### Calculated band gaps of crystals that contain hydrogen

This entry gives the calculated band gaps for 11 crystals that contain hydrogen, obtained with WC in Quantum ESPRESSO. A separate method, r2SCAN, supplies the relaxed crystal structures used here. The formula gives the mean atomic mass directly. It is not an outcome of the calculations.

```
crystal,structure,mean atomic mass (u),band gap (eV)
LiMgH2,P4/mmm,8.32,0.000
Li4PH,I4_1/a,9.96,1.155
NaH,rock salt,12.00,3.666
LiCuH2,P4/mmm,18.13,0.000
LiZnH2,P4/mmm,18.58,0.000
LiCdH2,P4/mmm,30.34,0.000
K2HBrO,P2_1/m,35.02,3.642
SrAlSiH,P3m1,35.92,0.569
AgHF2,R-3m,36.72,1.525
SrAlGeH,P3m1,47.06,0.651
SrAlSnH,P3m1,58.58,0.584
```

The band gap neither rises nor falls all the way along SrAlSiH 0.569 eV, SrAlGeH 0.651 eV, SrAlSnH 0.584 eV, where a single element descends its group. Knowing the mean atomic mass of a crystal here says little about its band gap. The 5 crystals that contain lithium have a mean band gap of 0.231 eV, the others a mean of 1.773 eV.

Measured band gaps are usually larger than those that WC gives. Such calculations do not reveal whether each of these crystals can be made. A few of them exist only on paper.